## Calculated transverse speed of sound, band gap and longitudinal speed of sound of crystals of space group P-43m

For 13 crystals of space group P-43m we have calculated the transverse speed of sound, band gap and longitudinal speed of sound with r2SCAN, using GPAW 26.7.0, and the results are collected in the following table.

| crystal | transverse speed of sound (km/s) | band gap (eV) | longitudinal speed of sound (km/s) |
|---|---|---|---|
| Li3SbTe4 | 0.99 | 1.106 | 1.736 |
| Hg4TeSe3 | 1.30 | 0.000 | 2.881 |
| Li3SbS4 | 1.76 | 3.131 | 3.025 |
| Si3Bi4 | 1.71 | 0.242 | 3.161 |
| GaIn3As4 | 2.43 | 0.217 | 4.367 |
| ZnCd3S4 | 2.12 | 1.723 | 4.475 |
| In4SbP3 | 2.46 | 0.354 | 4.502 |
| Ga4SbAs3 | 2.84 | 0.478 | 4.851 |
| Mg4Se3S | 2.48 | 3.404 | 5.062 |
| AlIn3P4 | 3.00 | 1.686 | 5.427 |
| Si3As4 | 3.32 | 0.658 | 5.511 |
| Al3InP4 | 3.88 | 2.066 | 6.938 |
| Ge5C3 | 4.33 | 0.000 | 7.020 |

One looks in vain here for a clear link between the longitudinal speed of sound and the band gap.